Crystals that contain cobalt: formation energy and longitudinal speed of sound

This table contains 12 crystals that contain cobalt. Their formation energy and longitudinal speed of sound were not taken from experiment but calculated with PET-OMat-S in UPET.

| crystal | structure | formation energy (eV/atom) | longitudinal speed of sound (km/s) |
|---|---|---|---|
| Co5CuPt2 | P3m1 | 0.0293 | 4.92 |
| Ti2CoRuSi8 | P2/m | -0.3325 | 6.98 |
| Fe2CoNi2 | R3m | 0.0081 | 5.34 |
| In6CoCu2Ag3 | P2/m | 0.0407 | 3.51 |
| CoPt3Si4 | Pm | -0.6443 | 5.08 |
| TaCoNiRu | Pmmm | -0.2690 | 5.49 |
| AlCo5Ag6 | P3m1 | 0.2549 | 4.23 |
| FeCoB | Ima2 | -0.2892 | 7.19 |
| FeCo2Pt3 | C2/m | -0.1517 | 4.19 |
| Fe6CoPt | Amm2 | -0.0532 | 5.22 |
| Fe2CoPd2 | I4mm | -0.0193 | 4.81 |
| Co3PdSi4 | R3 | -0.5020 | 6.64 |

The highest formation energy in the table is found for AlCo5Ag6 (0.2549 eV/atom), the lowest for CoPt3Si4 (-0.6443 eV/atom). A tendency is seen for the longitudinal speed of sound to be lower where the formation energy is higher. One deviation is found for Co5CuPt2 and FeCo2Pt3. The formation energy is 0.0293 eV/atom for Co5CuPt2 and -0.1517 eV/atom for FeCo2Pt3, while the longitudinal speed of sound is 4.92 km/s and 4.19 km/s, so the longitudinal speed of sound of Co5CuPt2 is higher despite its higher formation energy.